Crystals of space group R3 that contain oxygen and their calculated mean nearest-neighbour distance, formation energy and band gap

The entries in the table are the mean nearest-neighbour distance, formation energy and band gap of 10 crystals of space group R3 that contain oxygen, computed with r2SCAN in the unnamed code. Unlike the other columns, the mean atomic mass needs no calculation. It is fixed by the formula alone.

| crystal | mean atomic mass (u) | mean nearest-neighbour distance (Å) | formation energy (eV/atom) | band gap (eV) |
|---|---|---|---|---|
| LuAl2GaO6 | 39.5 | 1.923 | -3.05 | 5.0 |
| Ti3CuAgP6TeO24 | 28.1 | 1.626 | -2.33 | 1.0 |
| LiTaNbAgO6 | 48.5 | 1.971 | -2.49 | 2.6 |
| Ti2AlCuO6 | 28.2 | 1.898 | -2.82 | 1.1 |
| Ti3Ag2P6TeO24 | 29.4 | 1.634 | -2.35 | 2.3 |
| BaScAlB2O7 | 28.6 | 1.579 | -3.11 | 5.0 |
| La4Y2O9 | 58.5 | 2.344 | -3.71 | 4.4 |
| KLiNbSbO6 | 35.7 | 2.048 | -2.22 | 3.3 |
| Na2Sb2S3O3 | 43.4 | 2.258 | -0.88 | 0.0 |
| LiTi2BiO6 | 40.8 | 1.931 | -2.64 | 3.1 |

On the whole, the band gap is smaller where the formation energy is higher. The trend does not hold for KLiNbSbO6 and Ti2AlCuO6. With -2.22 eV/atom, KLiNbSbO6 has the higher formation energy (against -2.82 eV/atom for Ti2AlCuO6), but its band gap is larger: 3.3 eV against 1.1 eV.